**Results for crystals that contain cadmium: minimum direct gaps**

For 9 crystals that contain cadmium, we calculated minimum direct gaps with HSE06@PBE as implemented in GPAW, and the results are collected below. The structures used here had already been relaxed with LDA. Unlike the other columns, the mean atomic mass needs no calculation, since the formula fixes it.

```
crystal	minimum direct gap (eV)	mean atomic mass (u)
Cs2CdSe2O6 (R-3m)	5.7	57.5
ZnCdW2O8 (P2)	4.8	56.1
CdPbS2 (P3m1)	2.5	95.9
CdPbSe2 (R3m)	2.2	119.4
Lu2CdS4 (spinel)	2.1	84.4
Mg3Cd4HgTe8 (Pm)	1.7	109.0
ZnCd2Te2Se (Imm2)	1.5	104.1
Cd5HgTe6 (P3m1)	1.2	127.4
Cd3HgTe4 (P-43m)	1.2	131.0
```

The 4 crystals that contain tellurium have a mean minimum direct gap of 1.4 eV, and the others one of 3.5 eV. On the whole, a crystal with a larger minimum direct gap usually has a lower mean atomic mass. The tendency does not hold for CdPbSe2 and ZnCd2Te2Se. The minimum direct gap is 2.2 eV for CdPbSe2 and 1.5 eV for ZnCd2Te2Se, while the mean atomic mass is 119.4 u and 104.1 u respectively, so the mean atomic mass of CdPbSe2 is higher.